Basal-plane product of resistivity and mean free path, Poisson's ratio and basal-plane Drude plasma energy for a set of crystals of space group I4/mmm

The data set covers 11 crystals of space group I4/mmm. For each of them it gives the basal-plane product of resistivity and mean free path, Poisson's ratio and basal-plane Drude plasma energy, calculated with PBEsol using VASP.

| crystal | basal-plane product of resistivity and mean free path (×10⁻¹⁶ Ω m²) | Poisson's ratio | basal-plane Drude plasma energy (eV) |
|---|---|---|---|
| MoSi2 | 59.04 | 0.16 | 2.218 |
| Hf2TiC3 | 29.44 | 0.21 | 3.165 |
| TiGa3 | 13.86 | 0.21 | 4.808 |
| YCo2Si2 | 16.19 | 0.24 | 3.433 |
| BaAl4 | 20.00 | 0.24 | 4.370 |
| CaNi2Si2 | 8.82 | 0.28 | 5.425 |
| YOs2Si2 | 13.03 | 0.29 | 4.522 |
| WMo2 | 6.80 | 0.30 | 8.159 |
| Al3Mo2 | 11.43 | 0.31 | 4.530 |
| TlCu2S2 | 15.49 | 0.32 | 3.494 |
| Al3Cu | 5.95 | 0.34 | 10.607 |

- At the top end of the Poisson's ratio range stands Al3Cu with 0.34. The bottom end is MoSi2 with 0.16.
- On the whole, basal-plane product of resistivity and mean free path and Poisson's ratio move in opposite directions: where the basal-plane product of resistivity and mean free path is larger, the Poisson's ratio tends to be lower.
- For TlCu2S2 and CaNi2Si2 the tendency is reversed: basal-plane product of resistivity and mean free path 15.49 ×10⁻¹⁶ Ω m² against 8.82 ×10⁻¹⁶ Ω m², Poisson's ratio 0.32 against 0.28, so TlCu2S2 has the larger basal-plane product of resistivity and mean free path but the higher Poisson's ratio.
- YCo2Si2 and TiGa3 form a further exception. The basal-plane product of resistivity and mean free path of YCo2Si2, 16.19 ×10⁻¹⁶ Ω m², is larger than the 13.86 ×10⁻¹⁶ Ω m² of TiGa3, whereas the Poisson's ratio of YCo2Si2, 0.24, is higher than the 0.21 of TiGa3.